For 11 films with (0001) faces that contain silicon, the ionisation energy, electron affinity and minimum direct gap were calculated with PBEsol, using Quantum ESPRESSO 7.5, and are given in the following table.

```
crystal,crystal structure,film,ionisation energy (eV),electron affinity (eV),minimum direct gap (eV)
Si3F(0001),–,"10 Å, H-capped, F at the surface",6.29,5.74,0.93
Si3Cl(0001),–,"10 Å, H-capped, Cl at the surface",5.45,4.85,1.12
SiO2(0001),P3_221,12.7 Å,8.36,4.58,3.83
Si3Br(0001),–,"10 Å, H-capped, Br at the surface",5.07,4.52,1.10
Si7S2O12(0001),–,"13 Å, S at the surface",7.15,4.19,2.95
SiSn(0001),P6_3/mmc,"13.8 Å, H-capped",4.52,4.09,0.43
Si5Se2O8(0001),–,"9 Å, Se at the surface",6.46,4.09,2.38
Si7Se2O12(0001),–,"13 Å, Se at the surface",6.47,4.03,2.44
Si(0001),P6_3/mmc,"12.6 Å, H-capped",4.51,3.90,1.26
Si3N4(0001),–,"7 Å, N at the surface",5.82,3.89,1.93
Si3H(0001),–,"10 Å, H-capped, H at the surface",4.58,3.82,1.38
```

Crystals with a higher ionisation energy tend to have a larger minimum direct gap as well. An exception is Si3F(0001) compared with Si3H(0001). Although Si3F(0001) has the higher ionisation energy, 6.29 eV against 4.58 eV, its minimum direct gap of 0.93 eV is smaller than the 1.38 eV of Si3H(0001). The minimum direct gap ranges from 0.43 eV for SiSn(0001) to 3.83 eV for SiO2(0001).